The following table summarises Drude plasma energy, elastic constant C44, volume per atom and Poisson's ratio for 6 crystals of space group I4mm. The values were computed in the unnamed code at the PBEsol level.

```
crystal	Drude plasma energy (eV)	C44 (GPa)	volume per atom (Å³)	Poisson's ratio
HfWSi	3.760	65.1	16.41	0.313
TiAlCu	3.795	111.8	14.08	0.282
BaGa3Pt	5.029	37.5	21.26	0.312
NiCuSn	6.415	49.1	14.20	0.391
Ti2NbCN2	6.917	162.3	9.93	0.226
Nb2VCN2	6.920	106.2	10.10	0.282
```

Of the crystals listed, Nb2VCN2 has the highest Drude plasma energy, at 6.920 eV, and HfWSi the lowest, at 3.760 eV. A larger volume per atom mostly goes with a lower Drude plasma energy.

An exception is seen for BaGa3Pt and HfWSi: BaGa3Pt has the larger volume per atom of the two (21.26 Å³ against 16.41 Å³), yet its Drude plasma energy is higher (5.029 eV against 3.760 eV). TiAlCu and NiCuSn have nearly the same volume per atom (14.08 Å³ and 14.20 Å³) but clearly different values of the Drude plasma energy (3.795 eV and 6.415 eV).